The table below lists the formation energy, minimum optical phonon frequency, mean nearest-neighbour distance and maximum zone-centre phonon frequency without LO shift of 8 crystals that contain hafnium, as calculated with SevenNet-0 in SevenNet 0.13.0.

\begin{tabular}{lrrrrr}
\hline
crystal & structure & formation energy (eV/atom) & min. optical phonon at Γ (cm⁻¹) & mean nearest-neighbour distance (Å) & max. phonon at Γ, no LO shift (cm⁻¹) \\
\hline
HfVW & Imma & -0.184 & 38.1 & 2.7838 & 149.66 \\
Hf3Pd2Si3 & Cmcm & -0.879 & 49.9 & 2.5257 & 438.45 \\
ZrHf2TiS8 & I-42m & -1.321 & 46.4 & 2.4781 & 348.14 \\
HfNbN2 & P-3m1 & -1.400 & 83.7 & 2.2279 & 589.78 \\
Hf2TiP2O & I4/mmm & -1.536 & 57.1 & 2.3280 & 536.77 \\
Sr2HfRuO6 & C2/m & -2.601 & 32.3 & 2.1290 & 753.31 \\
Sr2HfSnO6 & I4/m & -2.852 & -80.0 & 2.1903 & 750.85 \\
BaHf2PbO6 & I-42m & -3.009 & -61.8 & 2.2316 & 775.86 \\
\hline
\end{tabular}

Among the crystals in the table, HfVW has the highest formation energy, at -0.184 eV/atom, while BaHf2PbO6 has the lowest, at -3.009 eV/atom. A higher formation energy is usually accompanied by a lower maximum zone-centre phonon frequency without LO shift in this table. Not every pair follows the trend. Hf3Pd2Si3, whose formation energy is higher than that of ZrHf2TiS8 (-0.879 eV/atom versus -1.321 eV/atom), has a maximum zone-centre phonon frequency without LO shift of 438.45 cm⁻¹, which is higher than the 348.14 cm⁻¹ found for ZrHf2TiS8. A mean formation energy of -2.499 eV/atom is found for the 4 entries that contain oxygen, against -0.946 eV/atom for the rest of the table. Imaginary frequencies are listed in the table as negative numbers by convention, and their presence shows that the structure, as considered here, is not stable.